A comparison of net spin moment per atom and formation energy across crystals of three elements

Calculations with PBEsol in GPAW 26.7.0 provide the net spin moment per atom and formation energy of 8 crystals of three elements, which are set out in the table below.

| crystal | net moment per atom (μB) | formation energy (eV/atom) |
|---|---|---|
| Fe9PtSn2 (Cmmm) | 1.755 | 0.0248 |
| Fe3NiB2 (Fmm2) | 0.973 | −0.3266 |
| HfMn6Ga6 (P6/mmm) | 0.577 | −0.1965 |
| ScVCu2 (P4/mmm) | 0.392 | 0.0490 |
| MnMoS3 (P2_1/m) | 0.368 | −0.7501 |
| VPtSi (half-Heusler) | 0.332 | −0.4464 |
| FeRh2Se4 (P-1) | 0.000 | −0.3491 |
| LiVS2 (C2/m) | 0.000 | −1.1692 |

As a rough tendency, rather than a strict rule, the formation energy is higher for those crystals whose net spin moment per atom is larger. Fe3NiB2 runs against this tendency: its net spin moment per atom of 0.973 μB is larger than that of ScVCu2 (0.392 μB), yet its formation energy, −0.3266 eV/atom, is lower than the 0.0490 eV/atom found for ScVCu2.